# Computed density, Fermi velocity and volume per atom for a set of crystals that contain aluminium

The density, Fermi velocity and volume per atom in this table belong to 13 crystals that contain aluminium and result from calculations with LAK in VASP. Unlike the other columns, the mean atomic mass comes from the chemical formula, not from a calculation.

```
crystal,structure,density (g/cm³),mean Fermi velocity (×10⁵ m/s),volume per atom (Å³),mean atomic mass (u)
NbAl3,Cmmm,4.4,5.7,16.530,43.5
TiAl3,Cmmm,3.3,5.1,16.105,32.2
ZnAl,R-3m,4.9,15.6,15.694,46.2
AlNi3,Cu3Au type,7.4,3.5,11.456,50.8
Al3Cu,C2/m,4.0,11.5,14.871,36.1
AlPt3,Cu3Au type,16.8,3.9,15.142,153.1
Al2CoRu,P4/mmm,7.0,5.0,12.659,53.5
AlIr,CsCl type,13.5,4.9,13.527,109.6
AlC,P6_3/mmc,2.8,5.2,11.413,19.5
AlNi2Ag,F-43m,7.8,5.5,13.492,63.1
ScAl3,Cu3Au type,3.0,8.5,17.213,31.5
BeAl,WC type,2.4,12.6,12.609,18.0
AlMo3,Fm-3m,8.2,4.2,15.927,78.7
```

Of all entries, ZnAl shows the highest Fermi velocity (15.6 ×10⁵ m/s) and AlNi3 the lowest (3.5 ×10⁵ m/s). The Fermi velocity and the density mostly move in opposite directions: where the Fermi velocity is higher, the density is usually lower. The tendency breaks for ZnAl and AlC. With 15.6 ×10⁵ m/s against 5.2 ×10⁵ m/s, the Fermi velocity of ZnAl is higher, yet its density (4.9 g/cm³) is higher than that of AlC (2.8 g/cm³).